Fermi velocities computed for crystals of space group Imm2

What follows are calculated Fermi velocities for 11 crystals of space group Imm2. I did the calculations in the unnamed plane-wave code at the r2SCAN level. The structures themselves come from an earlier relaxation with PBEsol. The mean atomic mass is not something I calculated. It follows directly from the formula.

\begin{tabular}{lrr}
\hline
crystal & mean atomic mass (u) & mean Fermi velocity (×10⁵ m/s) \\
\hline
PdPtW & 162 & 5.405 \\
Nb2TeC & 81 & 4.466 \\
NiPtMo & 117 & 4.451 \\
VNiCu & 58 & 3.900 \\
Nb2SeC & 69 & 3.888 \\
HfMoAs2 & 106 & 3.286 \\
FeCoNi & 58 & 3.170 \\
HfTi3 & 81 & 3.101 \\
TaAg2W & 145 & 2.850 \\
La3Sc & 115 & 2.230 \\
Cs2NF & 75 & 1.837 \\
\hline
\end{tabular}

As far as I can tell, knowing the Fermi velocity of a crystal in this set tells you little about its mean atomic mass. Of all the crystals here, PdPtW has the highest Fermi velocity, 5.405 ×10⁵ m/s, and Cs2NF the lowest Fermi velocity, 1.837 ×10⁵ m/s.